## Mean nearest-neighbour distances in crystals that contain silicon

Calculated with PBEsol in VASP: mean nearest-neighbour distances of 12 crystals that contain silicon. Mean atomic mass is a property of the formula, not a result of these runs.

```
crystal     structure  mean nearest-neighbour distance (Å)  mean atomic mass (u)
MnPt6Si        P4/mmm                               2.7211                   157
SiSn3           I-42d                               2.8213                    96
Mo2SiGe3           Pm                               2.5556                    73
AlRu3Si2        P-3m1                               2.5064                    64
YTiSi          P4/nmm                               2.7624                    55
HfTi3Si4       Pmc2_1                               2.4863                    54
CoNiSi2Ge2       P4mm                               2.3479                    53
VSiGe            P4mm                               2.5732                    51
NbSi2            Fddd                               2.5450                    50
BaIn2Si2O8        P-3                               1.7699                    42
Na4SiCS6           C2                               2.2003                    27
Si2GeN4            Cc                               1.7536                    26
```

SiSn3 has the largest mean nearest-neighbour distance in the table, 2.8213 Å. Si2GeN4 has the smallest, 1.7536 Å. The table shows a tendency: a higher mean atomic mass goes mostly with a larger mean nearest-neighbour distance. Against the trend, AlRu3Si2 has a higher mean atomic mass than VSiGe, 64 u against 51 u, and a mean nearest-neighbour distance that is smaller, 2.5064 Å against 2.5732 Å. The same break shows for Mo2SiGe3 against YTiSi. With the higher mean atomic mass, 73 u against 55 u, Mo2SiGe3 still has a mean nearest-neighbour distance that is smaller, 2.5556 Å against 2.7624 Å.